## Formation energy, volume per atom and density of states near the Fermi level in a set of crystals that contain bismuth

We consider 13 crystals that contain bismuth. Their formation energy, volume per atom and density of states near the Fermi level were calculated with VASP 6.6.1 at the PBE level and are listed below.

```
crystal,formation energy (eV/atom),volume per atom (Å³),DOS within 0.2 eV of the Fermi level (states/eV per atom)
MnBiO3 (P4mm),-1.3907,12.610,0.2
TaBiC2 (P3m1),0.6884,18.251,0.3
BaHfBiP (R3m),-0.7807,28.979,0.4
Ba2Pd4Bi3P (P4mm),-0.5517,26.419,0.6
Cd2Bi (cubic Laves),0.1038,26.068,0.5
HgSnBi2 (R3m),0.1159,40.108,0.3
AlCo2Ag2Bi (P3m1),0.1792,18.527,1.2
LaBi (rock salt),-1.0699,36.857,0.1
YBi (rock salt),-0.9161,31.703,0.2
NiCuAgBi (F-43m),0.2721,17.391,0.4
Na2Mn2BiAs (P4mm),-0.1244,23.369,0.6
In2Bi (cubic Laves),0.1416,29.711,0.6
LaPb2BiO6 (P4/mmm),-1.3371,17.558,0.2
```

For this set, the density of states near the Fermi level and the volume per atom appear to be unrelated. The volume per atom is largest for HgSnBi2, at 40.108 Å³, and smallest for MnBiO3, at 12.610 Å³.